Below are change in volume per atom and maximum gap near the Fermi level of 14 scandium-doped crystals. All values were calculated with r2SCAN+D3(BJ) in the unnamed plane-wave code.

```
crystal,crystal structure,defect,change in volume (%),max. gap near the Fermi level (eV)
TiO2,I4_1/amd,"Sc-doped, cell of 30 atoms",1.78,2.6
ZrSO,P4/nmm,"Sc-doped, cell of 24 atoms",-0.07,1.3
Ba2ZrO4,I4/mmm,"Sc-doped, cell of 35 atoms",-0.52,3.7
GaSb,zinc blende,"Sc-doped, cell of 32 atoms",1.69,0.7
InSe,P-6m2,"Sc-doped, cell of 32 atoms",-0.07,0.8
BaTiO3,P4mm,"Sc-doped, cell of 40 atoms",1.38,2.4
ThBaBr6,Pmma,"Sc-doped, cell of 32 atoms",-1.14,2.4
LiTaO3,R3c,"Sc-doped, cell of 70 atoms",0.79,3.7
Sr2LaRuO6,R-3,"Sc-doped, cell of 40 atoms",-4.23,0.7
InSb,zinc blende,"Sc-doped, cell of 32 atoms",0.20,0.5
SnS2,CdI2 type,"Sc-doped, cell of 27 atoms",-2.52,1.4
SnSe2,CdI2 type,"Sc-doped, cell of 27 atoms",-2.23,0.6
MoSe2,P6_3/mmc,"Sc-doped, cell of 24 atoms",1.90,0.5
ZrHf3Se3S5,Cm,"Sc-doped, cell of 24 atoms",-1.22,0.6
```

Mean maximum gap near the Fermi level: 2.8 eV for the 3 crystals that contain barium, 1.2 eV for the others. Maximum gap near the Fermi level and change in volume per atom are not clearly related here.